# Table of crystals of space group C2/m that contain copper with bulk modulus, minimum optical phonon frequency and maximum zone-centre phonon frequency without LO shift

The following table holds bulk modulus, minimum optical phonon frequency and maximum zone-centre phonon frequency without LO shift of 13 crystals of space group C2/m that contain copper, as computed with MACE-MPA-0 in MACE 0.3.16.

```
crystal     bulk modulus (GPa)  min. optical phonon at Γ (cm⁻¹)  max. phonon at Γ, no LO shift (cm⁻¹)
Al3Cu2AgO6              159.93                               78                                   699
ScGaCu2O4               136.93                               86                                   647
Cs2NaCuO2                14.70                               53                                   608
Sr4CuAgO8               100.22                               80                                   592
CdCu2SnO4                93.39                               66                                   586
Al5Cu                    83.46                               87                                   297
Co7Cu                   189.25                              130                                   244
Co4CuRu                 191.61                              101                                   235
CoCu4                   140.19                              118                                   223
Co2Cu2Ag                128.00                              118                                   211
CuRu                    194.42                              105                                   196
CuAu3Sn4                 72.73                               33                                   179
Hf4CuAg                 126.69                               45                                   154
```

The table shows the minimum optical phonon frequency mostly following the bulk modulus: higher bulk modulus, higher minimum optical phonon frequency. Not every pair follows the pattern. For Al3Cu2AgO6 and Al5Cu, the bulk moduli are 159.93 GPa and 83.46 GPa, so Al3Cu2AgO6 has the higher bulk modulus, yet the minimum optical phonon frequencies are 78 cm⁻¹ and 87 cm⁻¹, and the minimum optical phonon frequency of Al3Cu2AgO6 is the lower one. Among these crystals, CuRu shows the highest bulk modulus (194.42 GPa), while Cs2NaCuO2 shows the lowest (14.70 GPa).